The table lists maximum gap near the Fermi level and maximum atomic spin moment for 9 silicon vacancies. All values were calculated with PBE in Quantum ESPRESSO 7.5.

| crystal | crystal structure | defect | max. gap near the Fermi level (eV) | max. spin moment of an atom (μB) |
|---|---|---|---|---|
| SiC | I-4m2 | Si vacancy, +1% biaxial strain in the (001) plane, cell of 31 atoms | 0.27 | 0.239 |
| SiGeO4 | P2_1 | Si vacancy, cell of 23 atoms | 2.07 | 0.745 |
| HfSi3O8 | P2 | Si vacancy (site 3 of 3), cell of 23 atoms | 4.46 | 0.415 |
| HfSiO4 | I4_1/amd | Si vacancy, cell of 35 atoms | 4.40 | 0.771 |
| VInSi2O8 | I-4m2 | Si vacancy (site 1 of 2), cell of 35 atoms | 0.72 | 0.914 |
| Si2GeN4 | Pm | Si vacancy (site 4 of 4), cell of 27 atoms | 2.32 | 0.249 |
| ZrSiO4 | F-43m | Si vacancy, cell of 23 atoms | 2.94 | 0.304 |
| SnSiO4 | P2_1 | Si vacancy, cell of 23 atoms | 0.99 | 0.827 |
| Si3N4 | P31c | Si vacancy (site 2 of 2), cell of 27 atoms | 3.47 | 0.592 |

The Si vacancy in HfSi3O8 has the largest maximum gap near the Fermi level in the table, 4.46 eV. The Si vacancy in SiC has the smallest maximum gap near the Fermi level, 0.27 eV. Sorting these crystals by maximum gap near the Fermi level gives no clear order in maximum atomic spin moment. The maximum gap near the Fermi level of the Si vacancy in HfSi3O8 (4.46 eV) is close to that of the Si vacancy in HfSiO4 (4.40 eV). The maximum atomic spin moment, though, is 0.415 μB for the Si vacancy in HfSi3O8 and 0.771 μB for the Si vacancy in HfSiO4.